**Table of outward shift of the neighbours, gap between filled and empty levels and maximum shift of a host atom for point defects in crystals that contain silicon**

This table gives outward shift of the neighbours, gap between filled and empty levels and maximum shift of a host atom for 14 point defects in crystals that contain silicon. The values are not measured. They were calculated with PBEsol, using the unnamed plane-wave code.

| crystal | crystal structure | defect | mean outward shift of neighbours (Å) | gap between filled and empty levels (eV) | max. shift of a host atom (Å) |
|---|---|---|---|---|---|
| Si6Ge3Sn | R3m | Si vacancy (site 5 of 6), cell of 29 atoms | −0.54 | 0.000 | 2.033 |
| Si2Te | – | Si vacancy (next to 4 Si), sheet, cell of 23 atoms | −0.44 | 0.000 | 1.179 |
| In2SiGeO7 | Cm | O vacancy (site 2 of 5), cell of 32 atoms | −0.17 | 2.183 | 0.719 |
| ScGaSiGeO7 | P1 | O vacancy (site 5 of 7), cell of 32 atoms | −0.37 | 3.372 | 0.632 |
| ZrSi3Ge2N8 | Pm | N vacancy (site 7 of 8), cell of 41 atoms | −0.11 | 0.000 | 0.446 |
| TiSiC2 | R3m | Si-on-C antisite (next to 1 Si and 3 Ti), −1% biaxial strain in the (0001) plane, cell of 64 atoms | 0.36 | 0.773 | 0.397 |
| SiGe | P2_1/m | Ge vacancy (next to 3 Ge and 1 Si), +2% biaxial strain in the (001) plane, cell of 63 atoms | −0.34 | 0.000 | 0.378 |
| Si3Ge3N8 | P-6 | Ge vacancy, cell of 41 atoms | 0.03 | 0.063 | 0.224 |
| Si9Sn | R3m | Sn-on-Si antisite (site 1 of 9), cell of 30 atoms | 0.17 | 0.000 | 0.211 |
| Y2SiGeO7 | Cm | Si-on-Ge antisite, cell of 55 atoms | −0.10 | 4.497 | 0.131 |
| HfSi4C5 | I-4 | C vacancy (next to 4 Si), cell of 39 atoms | 0.11 | 0.000 | 0.125 |
| Si2GeN4 | P2_1/m | Si-on-Ge antisite, cell of 42 atoms | −0.08 | 3.640 | 0.094 |
| ZrHf3Si4Se2S2 | I4mm | Hf vacancy (next to 4 S, 1 Se and 4 Si), cell of 47 atoms | 0.01 | 0.000 | 0.055 |
| SiC | P6_3mc | C vacancy (site 1 of 2), cell of 31 atoms | 0.03 | 0.047 | 0.052 |

- As a rule of thumb for this table, the larger the maximum shift of a host atom, the smaller the outward shift of the neighbours. Not every pair of crystals follows it.
- The Si-on-C antisite in TiSiC2 and the Si-on-Ge antisite in Si2GeN4 do not follow this tendency. The Si-on-C antisite in TiSiC2 has the larger maximum shift of a host atom (0.397 Å against 0.094 Å), but its outward shift of the neighbours is larger (0.36 Å against −0.08 Å).
- The Si-on-C antisite in TiSiC2 has the largest outward shift of the neighbours, 0.36 Å. The Si vacancy in Si6Ge3Sn has the smallest, −0.54 Å.